Computed values of surface energy, work function and density of states near the Fermi level for films that contain hafnium

For this report, the surface energy, work function and density of states near the Fermi level of 12 films that contain hafnium were calculated with PBE using CP2K, and the results are collected in the following table.

```
crystal,crystal structure,film,surface energy (J/m²),work function (eV),DOS within 0.2 eV of the Fermi level (states/eV per atom)
Hf2CO(10-10),R-3m,5.6 Å,2.5,4.10,0.483
HfTa2C3(10-10),P-3m1,11.1 Å,3.7,4.47,0.297
HfTiSi2(010),Pmn2_1,6.6 Å,2.6,2.83,0.491
HfTaO4(11-20),R-3m,5.3 Å,1.4,3.08,0.233
HfTiC2(11-20),R-3m,4.8 Å,3.7,3.66,0.483
Hf2S(10-10),P6_3/mmc,5.9 Å,2.1,3.98,1.214
Hf2Ta3C5(110),I4/mmm,9.1 Å,1.6,3.73,0.235
HfTaNb2C3(11-20),R3m,7.9 Å,3.0,3.56,0.584
HfNi(001),Cmcm,8.1 Å,2.0,4.06,0.858
ZrHf3N4(100),Imm2,7.9 Å,2.6,3.91,0.562
HfVN2(001),Pmmn,15.3 Å,2.4,3.46,0.509
HfTiH4(11-20),R-3m,6.6 Å,1.6,3.02,0.540
```

The density of states near the Fermi level ranges from 0.233 states/eV per atom for HfTaO4(11-20), which has the lowest density of states near the Fermi level, up to 1.214 states/eV per atom for Hf2S(10-10), which has the highest density of states near the Fermi level. There is no clear link between the density of states near the Fermi level and the work function in the data collected here. HfTiSi2(010) and HfTiC2(11-20) have nearly the same density of states near the Fermi level (0.491 states/eV per atom and 0.483 states/eV per atom), but their work function differs clearly, being 2.83 eV for HfTiSi2(010) and 3.66 eV for HfTiC2(11-20).